# Point defects in crystals that contain silicon: calculated maximum atomic spin moment and gap between filled and empty levels

The table below lists the maximum atomic spin moment and gap between filled and empty levels of 8 point defects in crystals that contain silicon, calculated with revPBE in SIESTA 5.4.2. Relaxation of the crystal structures had been carried out with PBE beforehand.

```json
[
  {"crystal": "Si3Ge3N8", "crystal structure": "P-6", "defect": "C-doped, cell of 42 atoms", "max. spin moment of an atom (μB)": 0.7, "gap between filled and empty levels (eV)": 0.78},
  {"crystal": "ZrHfSi2O8", "crystal structure": "I-4m2", "defect": "Si vacancy (site 1 of 2), cell of 35 atoms", "max. spin moment of an atom (μB)": 0.8, "gap between filled and empty levels (eV)": 0.00},
  {"crystal": "SiGeO4", "crystal structure": "Cmmm", "defect": "Fe-doped, cell of 24 atoms", "max. spin moment of an atom (μB)": 1.6, "gap between filled and empty levels (eV)": 0.41},
  {"crystal": "SiO2", "crystal structure": "C2", "defect": "Al-doped, cell of 24 atoms", "max. spin moment of an atom (μB)": 0.3, "gap between filled and empty levels (eV)": 0.16},
  {"crystal": "Si3N4", "crystal structure": "I-43d", "defect": "6.25% C", "max. spin moment of an atom (μB)": 0.5, "gap between filled and empty levels (eV)": 0.95},
  {"crystal": "Y2Si2O7", "crystal structure": "C2/m", "defect": "Y interstitial, cell of 34 atoms", "max. spin moment of an atom (μB)": 0.2, "gap between filled and empty levels (eV)": 0.04},
  {"crystal": "HfSi2SnO8", "crystal structure": "I-4m2", "defect": "Sn vacancy, cell of 47 atoms", "max. spin moment of an atom (μB)": 0.4, "gap between filled and empty levels (eV)": 0.00},
  {"crystal": "LuYSi2O7", "crystal structure": "C2", "defect": "7.14% N", "max. spin moment of an atom (μB)": 0.7, "gap between filled and empty levels (eV)": 0.74}
]
```

In this set, knowing the maximum atomic spin moment of a crystal says little about its gap between filled and empty levels. The largest maximum atomic spin moment in the table belongs to Fe-doped SiGeO4 (1.6 μB), the smallest to the Y interstitial in Y2Si2O7 (0.2 μB).